Below are the change in volume per atom and distance to the site's neighbours of 11 point defects in crystals that contain phosphorus, as calculated using SevenNet-l3i5+D3(BJ) in SevenNet 0.13.0.

```
crystal    crystal structure                                                                defect  change in volume (%)  mean distance to neighbours (Å)
Pd3P2S8                P-3m1                                            As-doped, cell of 26 atoms                 2.012                            2.224
Sr3P2O8                 R-3m                                                               3.12% F                 0.558                            1.675
Ga3InP4                P-43m                                                              6.25% Si                 0.555                            2.441
TiPI                    P3m1                                            Se-doped, cell of 27 atoms                 0.294                            2.545
AlGa5P6                 P3m1                                            Zn-doped, cell of 48 atoms                -0.160                            2.348
In2AsP                   R3m                                            Cd-doped, cell of 28 atoms                -0.499                            2.582
Ga3P2N                  P3m1                                             C-doped, cell of 24 atoms                -0.501                            2.042
K4ZnP2                  R-3m                                            Eu-doped, cell of 28 atoms                -0.763                            3.575
AlGa2SbP2               Imm2  Fe-doped, −2.25% biaxial strain in the (001) plane, cell of 30 atoms                -1.040                            2.331
GaP              zinc blende                                                                25% Si                -2.146                            2.257
CdP2                  I4_122                                            Cu-doped, cell of 24 atoms                -3.567                            2.350
```

Comparing change in volume per atom with distance to the site's neighbours across the table shows no obvious pattern. The change in volume per atom hardly differs between Sr3P2O8 with 3.12% F and Ga3InP4 with 6.25% Si (0.558 %, 0.555 %), whereas the distance to the site's neighbours does (1.675 Å, 2.441 Å).